**Values of elastic constant C11, longitudinal speed of sound and elastic constant C13 for crystals that contain platinum**

Calculated elastic constant C11, longitudinal speed of sound and elastic constant C13 are given here for 12 crystals that contain platinum. The method is PET-OMAD-S, and the program is UPET. Unlike the other columns, the mean atomic mass follows directly from the formula.

```
crystal            mean atomic mass (u)  C11 (GPa)  longitudinal speed of sound (km/s)  C13 (GPa)
K2PtBr4 (P4/mmm)                     85      27.09                                 2.2          6
NaPt4Sb2 (R-3m)                     150     189.58                                 2.6         33
PtPb (NiAs type)                    201     110.74                                 2.9         74
Pd2PtBi3 (R-3c)                     172     128.42                                 3.3         83
ZnPtSn2 (P-3m1)                     124      97.55                                 3.3         56
AuPt (P4/mmm)                       196     285.08                                 3.6        204
Ag3Pt (P6_3/mmc)                    130     204.17                                 3.9         95
Pt2Ge (I4/mmm)                      154     254.71                                 4.1        150
Ta2PtW (P4/mmm)                     185     351.52                                 4.3        226
La2Pd3Pt3 (P-4m2)                   148     205.56                                 4.3        105
Al2Cu4Pt (R3m)                       72     218.35                                 4.9         93
PtWMo2 (P4/mmm)                     143     377.87                                 5.4        267
```

At 267 GPa, PtWMo2 has the highest elastic constant C13 in the table. At the other end stands K2PtBr4, with 6 GPa. A higher elastic constant C13 mostly goes with a higher elastic constant C11. This is a tendency, not a strict rule. One exception is PtPb. Its elastic constant C13 of 74 GPa exceeds the 33 GPa of NaPt4Sb2. Its elastic constant C11, 110.74 GPa, is nevertheless lower than the 189.58 GPa of NaPt4Sb2.